## Table of formation energy, mean nearest-neighbour distance and band gap for crystals of space group P4/mmm that contain oxygen

For 11 crystals of space group P4/mmm that contain oxygen, the formation energy, mean nearest-neighbour distance and band gap were calculated with LAK, using VASP 6.6.1. The table collects the results. A calculated result does not mean that the crystal can be made. Some of these crystals are so far only on paper.

| crystal | formation energy (eV/atom) | mean nearest-neighbour distance (Å) | band gap (eV) |
|---|---|---|---|
| Ba2ZrHfO6 | -3.72 | 2.2792 | 3.96 |
| NaLaHf2O6 | -3.63 | 2.2053 | 4.35 |
| Ba2ScTaO6 | -3.50 | 2.1885 | 1.59 |
| Ba2TaAlO6 | -3.28 | 2.1492 | 1.43 |
| BaHf2SnO6 | -3.23 | 2.2568 | 3.39 |
| Sr2Ti2O5 | -3.22 | 2.1473 | 0.00 |
| Ba2LaTaO6 | -3.19 | 2.2875 | 0.00 |
| Ca2Ti2O5 | -3.17 | 2.1100 | 0.00 |
| HfTiPb2O6 | -2.78 | 2.1614 | 2.19 |
| La2AlBiO6 | -2.62 | 2.1407 | 0.00 |
| Ti2Pb2O5 | -2.36 | 2.1556 | 0.00 |

The 4 crystals that contain hafnium have a mean band gap of 3.47 eV, the others one of 0.43 eV. There is a tendency for the formation energy to be lower in crystals whose band gap is larger. HfTiPb2O6 and Sr2Ti2O5 go against the tendency. With 2.19 eV against 0.00 eV, the band gap of HfTiPb2O6 is larger, while its formation energy, -2.78 eV/atom, is higher than that of Sr2Ti2O5, -3.22 eV/atom.